### Calculated minimum direct gap, density and volume per atom for crystals that contain oxygen

AM05 calculations in SIESTA 5.4.2 gave the minimum direct gap, density and volume per atom listed here for 8 crystals that contain oxygen.

| crystal | minimum direct gap (eV) | density (g/cm³) | volume per atom (Å³) |
|---|---|---|---|
| Si3GeO8 (R3m) | 4.61 | 2.1 | 18.41 |
| AgAsO2 (C2/m) | 1.91 | 5.8 | 15.32 |
| KAlSiO4 (P31c) | 4.64 | 2.6 | 14.63 |
| SrZrO3 (R3m) | 3.70 | 5.3 | 14.22 |
| KLaTiO4 (P4/nmm) | 2.54 | 4.9 | 14.16 |
| Li2NbVO6 (Amm2) | 2.25 | 3.2 | 13.32 |
| TaVO5 (P2/m) | 1.05 | 5.9 | 12.60 |
| YAlO3 (R-3) | 4.82 | 4.8 | 11.28 |

Where the density was higher, the minimum direct gap was mostly smaller. Against this tendency, SrZrO3 had a higher density than Li2NbVO6 (5.3 g/cm³ and 3.2 g/cm³) but a larger minimum direct gap (3.70 eV and 2.25 eV). In density, the table spanned 2.1 g/cm³ (Si3GeO8) to 5.9 g/cm³ (TaVO5).